### Comparison of mean nearest-neighbour distance and surface energy across films with (100) faces

The table below lists the mean nearest-neighbour distance and surface energy of 10 films with (100) faces, all calculated with EAM in LAMMPS.

| crystal | crystal structure | film | mean nearest-neighbour distance (Å) | surface energy (J/m²) |
|---|---|---|---|---|
| TiAl(100) | P4/nmm | 8.4 Å | 2.82 | 1.27 |
| AgAu5(100) | C2/m | 7.2 Å | 2.81 | 1.00 |
| Al4Ag3(100) | C2/m | 5.7 Å | 2.81 | 1.06 |
| Ag5Au4(100) | I4/mmm | 8.6 Å | 2.78 | 1.05 |
| Ag2Pd(100) | C2/m | 6.9 Å | 2.76 | 1.07 |
| W2Mo(100) | C2/m | 19.1 Å | 2.74 | 2.68 |
| NiCu2Ag(100) | I-4m2 | 7.4 Å | 2.57 | 1.34 |
| NiCu5(100) | C2/m | 18.4 Å | 2.53 | 1.46 |
| Ni3Pd2(100) | C2/m | 3.7 Å | 2.52 | 1.82 |
| Fe4Ni(100) | C2/m | 17.2 Å | 2.42 | 1.93 |

The surface energy and the mean nearest-neighbour distance run roughly against each other in this table, in that a higher surface energy usually comes with a smaller mean nearest-neighbour distance. One exception is TiAl(100) against Ag5Au4(100): TiAl(100) has the higher surface energy (1.27 J/m² against 1.05 J/m²), yet its mean nearest-neighbour distance is larger, at 2.82 Å compared with 2.78 Å. The mean surface energy is 1.10 J/m² for the 5 crystals that contain silver and 1.83 J/m² for all the others.